# Crystals that contain phosphorus: Poisson's ratio, estimated Vickers hardness, mean nearest-neighbour distance and maximum zone-centre phonon frequency without LO shift

This page collects 7 crystals that contain phosphorus together with their Poisson's ratio, estimated Vickers hardness, mean nearest-neighbour distance and maximum zone-centre phonon frequency without LO shift, which we calculated with PBE+D3(BJ) using VASP.

| crystal | structure | Poisson's ratio | estimated Vickers hardness (GPa) | mean nearest-neighbour distance (Å) | max. phonon at Γ, no LO shift (cm⁻¹) |
|---|---|---|---|---|---|
| BP | zinc blende | 0.127 | 25.55 | 1.9509 | 821.0 |
| GaBP2 | R3m | 0.200 | 12.32 | 2.0655 | 728.0 |
| Al2PN | R3m | 0.287 | 8.66 | 2.0242 | 648.7 |
| GaP | zinc blende | 0.237 | 7.99 | 2.3578 | 357.1 |
| Al4As3P | Cm | 0.269 | 6.35 | 2.4086 | 419.6 |
| InP | zinc blende | 0.292 | 4.74 | 2.5517 | 295.8 |
| InP | wurtzite | 0.294 | 4.68 | 2.5501 | 327.5 |

Of all the crystals in the table, BP has the highest estimated Vickers hardness at 25.55 GPa, while InP (wurtzite) has the lowest at 4.68 GPa. On the whole, the mean nearest-neighbour distance runs against the estimated Vickers hardness: where the estimated Vickers hardness is higher, the mean nearest-neighbour distance tends to be smaller. The tendency does not hold for GaBP2 and Al2PN. Although the estimated Vickers hardness of GaBP2 is higher (12.32 GPa against 8.66 GPa), its mean nearest-neighbour distance is larger than that of Al2PN (2.0655 Å against 2.0242 Å).